**Table of maximum atomic spin moment and maximum gap near the Fermi level for point defects in crystals that contain oxygen**

Values of maximum atomic spin moment and maximum gap near the Fermi level for 12 point defects in crystals that contain oxygen. They were calculated in Quantum ESPRESSO 7.5 with PBE.

```
crystal	crystal structure	defect	max. spin moment of an atom (μB)	max. gap near the Fermi level (eV)
Mg2Zn2CdO5	R3m	16.7% Mn	3.717	0.422
NiAs2O6	P-31m	Ni-on-As antisite, cell of 27 atoms	1.645	0.519
Sn3PbO8	Cmmm	Sn vacancy (site 2 of 2), cell of 23 atoms	0.651	0.203
AlGaO3	C2/m	16.7% N	0.507	1.957
YTaO4	C2/m	16.7% Hf	0.412	3.758
GaInO3	Cm	8.33% N	0.378	0.817
LaInO3	Pnma	4.17% P	0.366	1.170
Zn2SiO4	I-42d	Au-doped, cell of 28 atoms	0.331	1.481
BeSO4	I-4	Be vacancy, cell of 29 atoms	0.238	6.186
SiO2	P3_121	11.1% B	0.183	5.474
CsLiH4SO5	Cm	H vacancy (site 2 of 3), cell of 23 atoms	0.101	4.242
MgZnSi2O6	R3	7.14% Ga	0.066	4.161
```

Maximum gap near the Fermi level ranges from 0.203 eV for the Sn vacancy in Sn3PbO8 to 6.186 eV for the Be vacancy in BeSO4. A larger maximum atomic spin moment mostly goes with a smaller maximum gap near the Fermi level in this table. The Be vacancy in BeSO4 goes against this: its maximum atomic spin moment is larger than that of MgZnSi2O6 with 7.14% Ga (0.238 μB against 0.066 μB), yet its maximum gap near the Fermi level is larger (6.186 eV against 4.161 eV).